# Calculated band gaps of crystals that contain molybdenum

Using HSE06@PBE as implemented in GPAW, the band gaps were computed for 11 crystals that contain molybdenum. The table summarizes these values. Before these calculations, the structures had been relaxed with r2SCAN+D3(BJ). The mean atomic mass needs no calculation, since it is determined by the formula of each crystal.

```
crystal             band gap (eV)  mean atomic mass (u)
Mo2SeS3 (P-3m1)             0.900                  61.2
MoSeS (P-3m1)               1.063                  69.0
Mo4TeSe3S4 (Pm)             1.087                  73.0
Mo4Se7S (P3m1)              1.115                  80.7
Mo3TeSe5 (Cm)               1.262                  90.0
WMoSe3S (Cm)                1.349                  91.5
Mo2TeSe2S (P2_1/m)          1.368                  84.9
MoS2 (R3m)                  1.378                  53.4
W3MoSeS7 (Pm)               1.406                  79.2
Hg2MoO4 (P2_1/c)            2.903                  80.2
ZrMo2O8 (P-3m1)             4.956                  37.4
```

The mean atomic mass does not follow the band gap in any evident way here.